### Calculated lattice parameter a, maximum zone-centre phonon frequency without LO shift and minimum optical phonon frequency of crystals of space group R3m that contain antimony

For 11 crystals of space group R3m that contain antimony, the lattice parameter a, maximum zone-centre phonon frequency without LO shift and minimum optical phonon frequency were calculated with SevenNet-l3i5+D3(BJ), using SevenNet 0.13.0, and are collected in the table below.

```
crystal      a (Å)  max. phonon at Γ, no LO shift (cm⁻¹)  min. optical phonon at Γ (cm⁻¹)
InAlSb2      4.485                                287.49                             33.0
AlGaSbAs     4.151                                311.93                             59.0
AlSbTeSe2    3.893                                284.54                             50.7
BiSbSe3      4.096                                188.89                             43.8
SnSb2Te2Se2  4.208                                183.63                             39.1
AlIn3Sb2P2   4.268                                327.56                             23.6
Sb2Te2S      4.184                                224.78                             47.5
Mg2SbI       4.590                                293.06                             30.9
Ga3In2SbAs4  4.189                                236.34                             27.4
Al2SbP       4.075                                395.25                             79.1
BiSbTeSe2    4.176                                179.80                             44.2
```

The highest minimum optical phonon frequency belongs to Al2SbP, at 79.1 cm⁻¹. The lowest minimum optical phonon frequency belongs to AlIn3Sb2P2, at 23.6 cm⁻¹. As a tendency, a higher minimum optical phonon frequency goes with a smaller lattice parameter a. A few crystals may depart from it. Not every pair follows the tendency. InAlSb2 has the higher minimum optical phonon frequency (33.0 cm⁻¹, compared with 27.4 cm⁻¹ for Ga3In2SbAs4), yet its lattice parameter a is larger (4.485 Å, compared with 4.189 Å). Among the crystals, 3 contain indium. Their mean minimum optical phonon frequency is 28.0 cm⁻¹, while the other crystals have a mean of 49.3 cm⁻¹.